# Computed substitution energy and change in volume per atom, lead-doped crystals

I ran LDA calculations in VASP 6.6.1 for 12 lead-doped crystals and collected their substitution energy and change in volume per atom in the table below.

```
crystal    crystal structure                                                             defect  substitution energy (eV)  change in volume (%)
AuSn               NiAs type                                         Pb-doped, cell of 32 atoms                       0.3                  0.52
AgAu2Sn                P-6m2                                         Pb-doped, cell of 32 atoms                       0.3                  0.54
Ta3Nb2                  C2/m                                         Pb-doped, cell of 25 atoms                       0.4                  1.16
Al4AsP3                 Amm2                                         Pb-doped, cell of 32 atoms                       2.3                  2.07
SiGe                   P-3m1                                         Pb-doped, cell of 32 atoms                       1.4                  2.12
InAlSb2                  R3m                                         Pb-doped, cell of 28 atoms                       1.0                  2.48
GaAl3As4                 R3m                                         Pb-doped, cell of 32 atoms                       2.1                  2.52
HfSiS                 P4/nmm  Pb-doped, −1% biaxial strain in the (001) plane, cell of 24 atoms                       5.2                  2.56
GaIn2N3                 P3m1                                         Pb-doped, cell of 36 atoms                       2.4                  2.70
GaIn2AsP2               P3m1                                         Pb-doped, cell of 24 atoms                       1.5                  3.73
LiZnP           half-Heusler                                         Pb-doped, cell of 48 atoms                       5.0                  4.06
RbLiO               P6_3/mmc                                         Pb-doped, cell of 24 atoms                       3.4                 13.16
```

I get the largest change in volume per atom for Pb-doped RbLiO, at 13.16 %, and the smallest change in volume per atom for Pb-doped AuSn, at 0.52 %. On the whole, the change in volume per atom is larger where the substitution energy is higher. Pb-doped Al4AsP3 and Pb-doped InAlSb2 go against this. Pb-doped Al4AsP3 has the higher substitution energy of the two, 2.3 eV compared with 1.0 eV, but its change in volume per atom, 2.07 %, is smaller than the 2.48 % of Pb-doped InAlSb2.

The defects are neutral, and their energies are for atoms exchanged with the pure elements.